Results for platinum vacancies in crystals that contain platinum: defect formation energy and maximum shift of a host atom

The table lists defect formation energy and maximum shift of a host atom for 18 platinum vacancies in crystals that contain platinum. We compute all values with MACE-MPA-0 in MACE.

```
crystal   crystal structure                                                 defect  defect formation energy (eV)  max. shift of a host atom (Å)
NiCuPt         half-Heusler                           Pt vacancy, cell of 23 atoms                        -0.150                          0.798
PtSe2                     –                    Pt vacancy, sheet, cell of 35 atoms                         3.279                          0.608
Pt4Si3Ge                 Pm             Pt vacancy (site 1 of 4), cell of 31 atoms                         1.814                          0.243
YGa3Pt                I-4m2                           Pt vacancy, cell of 24 atoms                         1.822                          0.229
TiPtSn         half-Heusler                           Pt vacancy, cell of 23 atoms                         3.536                          0.193
Pt3Pb            Cu3Au type                           Pt vacancy, cell of 31 atoms                         0.212                          0.173
ZrPtSi2              Pmn2_1                           Pt vacancy, cell of 31 atoms                         1.746                          0.143
Na2PtC2               P-3m1                           Pt vacancy, cell of 29 atoms                         2.159                          0.133
NbPt8                I4/mmm  Pt vacancy (next to 1 Nb and 11 Pt), cell of 26 atoms                         1.506                          0.086
Pt6WMo2                C2/m   Pt vacancy (next to 5 Mo and 7 Pt), cell of 26 atoms                         2.229                          0.081
AuPt                 P4/mmm                           Pt vacancy, cell of 31 atoms                         0.618                          0.076
PtBi              NiAs type                           Pt vacancy, cell of 47 atoms                         0.074                          0.068
SrPt2           cubic Laves                           Pt vacancy, cell of 23 atoms                         2.102                          0.057
Fe3Pt            Cu3Au type                           Pt vacancy, cell of 31 atoms                         2.399                          0.057
PdPt                 P4/mmm                           Pt vacancy, cell of 31 atoms                         1.253                          0.055
In2Pt          antifluorite                           Pt vacancy, cell of 23 atoms                         0.528                          0.050
Cu3Pt            Cu3Au type                           Pt vacancy, cell of 31 atoms                         1.238                          0.041
Pd3Pt            Cu3Au type                           Pt vacancy, cell of 31 atoms                         1.355                          0.031
```

We find no clear link between the maximum shift of a host atom and the defect formation energy for these crystals.

The energies listed are for neutral defects, where atoms move to or from the pure elements.